## Calculated elastic constant C11, volume per atom and Young's modulus of crystals of three elements

Using UPET 0.3.1 with PET-OMAD-S, I obtained elastic constant C11, volume per atom and Young's modulus for 7 crystals of three elements. These are listed in the table.

\begin{tabular}{lrrr}
\hline
crystal & C11 (GPa) & volume per atom (Å³) & Young's modulus (GPa) \\
\hline
Al3P3N8 (R-3m) & 622.52 & 8.34 & 559.57 \\
Hf4CN2 (I-4m2) & 414.87 & 13.29 & 314.70 \\
CuW2O6 (Fm-3m) & 545.36 & 12.51 & 244.75 \\
MgGeN2 (I-42d) & 238.16 & 11.78 & 196.64 \\
Zr4AuP (P4/mcc) & 154.68 & 19.30 & 87.97 \\
LiAg2Si (Heusler) & 103.33 & 14.66 & 86.15 \\
In4SbP3 (I-42m) & 81.08 & 27.40 & 71.61 \\
\hline
\end{tabular}

- Of all the crystals, In4SbP3 has the largest volume per atom, at 27.40 Å³, and Al3P3N8 has the smallest, at 8.34 Å³.
- As a rule, the elastic constant C11 is lower where the volume per atom is larger, though not in every case.
- This does not hold for Hf4CN2 and MgGeN2. Although Hf4CN2 has the larger volume per atom (13.29 Å³ against 11.78 Å³), its elastic constant C11 of 414.87 GPa is higher than that of MgGeN2, 238.16 GPa.
- The 3 crystals that contain nitrogen have a mean volume per atom of 11.14 Å³. The others have a mean of 18.47 Å³.